### Results for films that contain oxygen: maximum atomic spin moment, density of states near the Fermi level and work function

The table below lists the maximum atomic spin moment, density of states near the Fermi level and work function of 10 films that contain oxygen, calculated with LDA in SIESTA 5.4.2. Prior to these calculations, all structures were relaxed with PBE.

```
crystal           crystal structure                     film  max. spin moment of an atom (μB)  DOS within 0.2 eV of the Fermi level (states/eV per atom)  work function (eV)
Fe2O3(0001)                    R-3c                    8.9 Å                             3.449                                                       1.11                4.13
Fe2NiNO(110)                   I4mm                    5.9 Å                             3.384                                                       0.99                4.58
TiTaO4(010)                    Cmmm                   10.2 Å                             0.459                                                       0.52                4.60
TaVO4(100)                     Cmmm                   13.2 Å                             1.870                                                       0.43                4.70
Ru3W3Se2O10(100)                  –  10 Å, Se at the surface                             0.431                                                       0.57                4.93
Li2CrO3(010)                     Cc                   12.7 Å                             2.430                                                       0.39                4.97
TiVO4(100)                    I-4m2                    7.5 Å                             0.980                                                       0.46                5.00
Ru3W3S2O10(100)                   –   10 Å, S at the surface                             0.529                                                       0.45                5.07
Mg7Ni2O9(110)                     –  14 Å, Ni at the surface                             1.472                                                       0.38                5.59
VO2(100)                     rutile                    4.6 Å                             1.006                                                       0.44                5.74
```

The largest work function in the table belongs to VO2(100) (5.74 eV), the smallest to Fe2O3(0001) (4.13 eV). There is a general tendency for the work function to be smaller in crystals with a higher density of states near the Fermi level.

Not every pair follows the trend, however. TiVO4(100) has a higher density of states near the Fermi level than TaVO4(100), with 0.46 states/eV per atom compared with 0.43 states/eV per atom, but its work function of 5.00 eV is larger than the 4.70 eV of TaVO4(100). The comparison of Ru3W3S2O10(100) with Li2CrO3(010) gives a further counterexample. Here Ru3W3S2O10(100) has the higher density of states near the Fermi level (0.45 states/eV per atom versus 0.39 states/eV per atom), and its work function, at 5.07 eV, is nevertheless larger than the value of 4.97 eV for Li2CrO3(010).